**Crystals of space group R-3m: minimum direct gap and Young's modulus**

For 9 crystals of space group R-3m, minimum direct gap and Young's modulus were calculated with LDA, using the unnamed plane-wave code.

| crystal | minimum direct gap (eV) | Young's modulus (GPa) |
|---|---|---|
| Y2ScInN4 | 1.38 | 287.00 |
| NaCoO2 | 0.93 | 254.22 |
| LiCoO2 | 1.03 | 246.32 |
| Y2ScGaN4 | 1.29 | 240.21 |
| Li2BrCl | 5.09 | 59.07 |
| Cu2BrCl | 0.22 | 43.28 |
| Na2BrCl | 4.16 | 40.22 |
| MgCl2 | 5.37 | 34.40 |
| Ag2BrCl | 0.44 | 30.25 |

The Young's modulus is highest for Y2ScInN4, at 287.00 GPa, and lowest for Ag2BrCl, at 30.25 GPa. No clear trend links the Young's modulus to the minimum direct gap in these crystals. 5 crystals here contain chlorine. Their Young's modulus averages 41.44 GPa, against 256.94 GPa for the others.